## Calculated elastic constant C33 and longitudinal speed of sound for crystals of space group R-3m

We consider 12 crystals of space group R-3m. Their elastic constant C33 and longitudinal speed of sound were calculated with UPET 0.3.1 at the PET-OMAD-S level and are listed below.

| crystal | C33 (GPa) | longitudinal speed of sound (km/s) |
|---|---|---|
| YTlTe2 | 54 | 3.0 |
| K4CdAs2 | 35 | 3.0 |
| Ni3Pb2O2 | 87 | 3.5 |
| KLuS2 | 68 | 3.8 |
| YTlS2 | 89 | 3.8 |
| BaTiF6 | 110 | 4.4 |
| TaNbSi2 | 187 | 5.3 |
| Al2SbP | 120 | 5.3 |
| RbLaO2 | 294 | 5.5 |
| Zr5CN4 | 373 | 7.6 |
| MgGeO2 | 358 | 7.7 |
| YAlN2 | 423 | 7.8 |

The elastic constant C33 is highest for YAlN2, at 423 GPa, and lowest for K4CdAs2, at 35 GPa. In general, a higher elastic constant C33 goes together with a higher longitudinal speed of sound. Ni3Pb2O2 and KLuS2 form an exception: with elastic constant C33 values of 87 GPa and 68 GPa, the longitudinal speed of sound of Ni3Pb2O2 (3.5 km/s) is lower than that of KLuS2 (3.8 km/s).